## Calculated density, mean nearest-neighbour distance and density of states near the Fermi level of crystals of three elements

The following density, mean nearest-neighbour distance and density of states near the Fermi level of 12 crystals of three elements come from calculations I ran in VASP with r2SCAN. Note on the table: the mean atomic mass is taken from the formula and is not a calculated quantity.

| crystal | structure | density (g/cm³) | mean nearest-neighbour distance (Å) | mean atomic mass (u) | DOS within 0.2 eV of the Fermi level (states/eV per atom) |
|---|---|---|---|---|---|
| Si2Ge5Sn | P3m1 | 4.757 | 2.4505 | 67.25 | 0.06 |
| PtIrSi2 | Pmn2_1 | 12.585 | 2.4030 | 110.87 | 0.12 |
| KWO3 | cubic perovskite | 7.389 | 2.1300 | 54.19 | 0.20 |
| MnPtAs | half-Heusler | 10.025 | 2.5952 | 108.31 | 0.30 |
| ZrNb3N4 | C2/m | 7.961 | 2.1851 | 53.25 | 0.30 |
| Cu2SnO4 | I-42m | 5.966 | 1.9476 | 44.26 | 0.32 |
| Au3SiSn3 | Cm | 10.207 | 2.6721 | 139.30 | 0.33 |
| MnFeAs | P-62m | 7.844 | 2.4293 | 61.90 | 0.37 |
| Ni2AgSn | Heusler | 9.953 | 2.6513 | 85.99 | 0.53 |
| Nb2SiC | R-3m | 6.610 | 2.3273 | 56.48 | 0.60 |
| LaZnNi4 | P-6m2 | 8.346 | 2.5173 | 73.18 | 0.69 |
| TaNb4C5 | P-6m2 | 8.779 | 2.2695 | 61.26 | 0.78 |

Crystals with a higher mean atomic mass mostly have a higher density as well. Si2Ge5Sn and ZrNb3N4 go against this: Si2Ge5Sn has the higher mean atomic mass of the two (67.25 u against 53.25 u), yet its density is lower (4.757 g/cm³ against 7.961 g/cm³). Density depends only on the mean atomic mass and the volume per atom. Si2Ge5Sn has the heavier atoms, but each takes up 23.478 Å³ against 11.106 Å³ in ZrNb3N4, and that is enough to make Si2Ge5Sn the less dense crystal. The density is highest for PtIrSi2 and lowest for Si2Ge5Sn.